# Longitudinal speed of sound, transverse speed of sound and formation energy of crystals of space group R3m that contain nitrogen

The 8 crystals of space group R3m that contain nitrogen in the following table were each treated with PET-MAD-S 1.6 in UPET, and the table shows the calculated longitudinal speed of sound, transverse speed of sound and formation energy. These results do not show whether each crystal can be made, and a number of them are purely hypothetical.

```
crystal     longitudinal speed of sound (km/s)  transverse speed of sound (km/s)  formation energy (eV/atom)
TiAlN2                                    9.37                             5.215                       −1.51
Al2PN                                     8.76                             4.954                       −0.81
Sc2AlInN4                                 8.45                             4.966                       −1.40
ZrTi2Nb2N5                                7.35                             3.834                       −1.62
ZnGeN2                                    6.82                             3.850                       −0.19
TaNb3VN5                                  6.27                             3.057                       −1.11
VWCN                                      6.21                             3.251                       −0.43
In4As2PN                                  4.37                             2.253                       −0.15
```

In4As2PN has the highest formation energy in the table, at −0.15 eV/atom, whereas the lowest formation energy belongs to ZrTi2Nb2N5, at −1.62 eV/atom. On the whole, the longitudinal speed of sound is lower where the formation energy is higher. The trend does not hold everywhere. Compare Al2PN and ZrTi2Nb2N5, with a formation energy of −0.81 eV/atom and −1.62 eV/atom respectively. Although Al2PN has the higher formation energy, its longitudinal speed of sound of 8.76 km/s is higher than the 7.35 km/s found for ZrTi2Nb2N5. For the 3 crystals that contain aluminium, the mean formation energy comes to −1.24 eV/atom. For all other crystals it is −0.70 eV/atom.